## Films with (010) faces and their surface energy and mean nearest-neighbour distance

The following table gives surface energy and mean nearest-neighbour distance for 10 films with (010) faces. Each value is a calculated one. The method is PET-OMat-S, and the program is UPET 0.3.1.

```
crystal,crystal structure,film,surface energy (J/m²),mean nearest-neighbour distance (Å)
Ca2AuN(010),Cmcm,7.3 Å,0.534,2.5179
GaIn3As2P2(010),Cm,10.4 Å,0.521,2.5028
W3Mo(010),Cmmm,6.7 Å,3.116,2.6847
HfMoSi(010),Pnma,5.2 Å,2.564,2.5727
HfTiN(010),Pmn2_1,10.3 Å,2.305,2.1258
HfMoP2(010),Imm2,3.4 Å,1.874,2.4523
W2Si3Ge(010),Amm2,9.1 Å,1.853,2.5553
YTlGe(010),Cmcm,10.3 Å,0.903,2.9825
NbMnB2(010),Amm2,4.8 Å,3.168,1.9884
Fe3Pd(010),Cmmm,6.3 Å,1.854,2.4987
```

Knowing the mean nearest-neighbour distance of a crystal here says little about its surface energy.